Here I collect 16 films with (11-20) faces that contain gold together with their mean nearest-neighbour distance and work function. All values come from my own PBE calculations in GPAW.

```
crystal            crystal structure                    film  mean nearest-neighbour distance (Å)  work function (eV)
LiAuSn(11-20)               P6_3/mmc                   4.7 Å                                2.769                4.08
Li4Mg2GaAu(11-20)                R3m                  11.5 Å                                2.751                3.75
Ag2Au5Pd3(11-20)                   –  7 Å, Ag at the surface                                2.841                4.79
AgAu(11-20)                  WC type                   7.3 Å                                2.824                4.62
Au5Pd3Pt2(11-20)                   –  7 Å, Pt at the surface                                2.751                5.07
InCuAuSb(11-20)                 P3m1                   8.6 Å                                2.675                4.47
AuGe2SbTe5(11-20)               P3m1                   8.5 Å                                2.757                4.61
InAgAu3(11-20)                  P3m1                   9.2 Å                                2.792                4.62
ScAuGe(11-20)                 P6_3mc                   4.4 Å                                2.715                4.29
FeAuSe2(11-20)                   R3m                   4.1 Å                                2.427                5.32
CoAuAs2(11-20)                 P-3m1                   5.8 Å                                2.410                4.91
HfGaAu(11-20)                  P-6m2                   8.9 Å                                2.732                4.56
Ni2Au5Pd3(11-20)                   –  7 Å, Ni at the surface                                2.657                4.94
AuPd(11-20)                        –  7 Å, Pd at the surface                                2.782                4.91
YAuGe(11-20)                  P6_3mc                   9.0 Å                                2.693                3.84
Li2AuPt3(11-20)                    –  8 Å, Au at the surface                                2.572                5.05
```

If there is a connection between mean nearest-neighbour distance and work function in these crystals, the table does not show it clearly. At one end of the range in work function stands FeAuSe2(11-20) with 5.32 eV, at the other Li4Mg2GaAu(11-20) with 3.75 eV.